# Longitudinal speed of sound, volume per atom and transverse speed of sound of crystals of space group P6_3mc that contain carbon

So what we're looking at is longitudinal speed of sound, volume per atom and transverse speed of sound for 7 crystals of space group P6_3mc that contain carbon, all calculated with SevenNet-l3i5 in SevenNet.

| crystal | longitudinal speed of sound (km/s) | volume per atom (Å³) | transverse speed of sound (km/s) |
|---|---|---|---|
| HfSiC2 | 5.8 | 13.629 | 2.75 |
| TaSiC2 | 5.9 | 12.390 | 2.94 |
| ZrSiC2 | 6.9 | 13.853 | 3.23 |
| MoSiC2 | 8.2 | 11.537 | 3.47 |
| TiSiC2 | 8.3 | 11.887 | 4.01 |
| VSiC2 | 9.0 | 10.834 | 4.08 |
| SiSnC2 | 7.2 | 13.228 | 4.11 |

For volume per atom, the two ends are ZrSiC2 at 13.853 Å³ and VSiC2 at 10.834 Å³. There's a tendency here in the other direction. Where the longitudinal speed of sound is higher, the volume per atom is usually smaller. Not every crystal fits, though. ZrSiC2 has a longitudinal speed of sound of 6.9 km/s against 5.8 km/s for HfSiC2, but its volume per atom, at 13.853 Å³, is larger than the 13.629 Å³ of HfSiC2. In the series TiSiC2 11.887 Å³, ZrSiC2 13.853 Å³, HfSiC2 13.629 Å³, one element is swapped for the next one down its group, but the volume per atom doesn't follow a steady direction.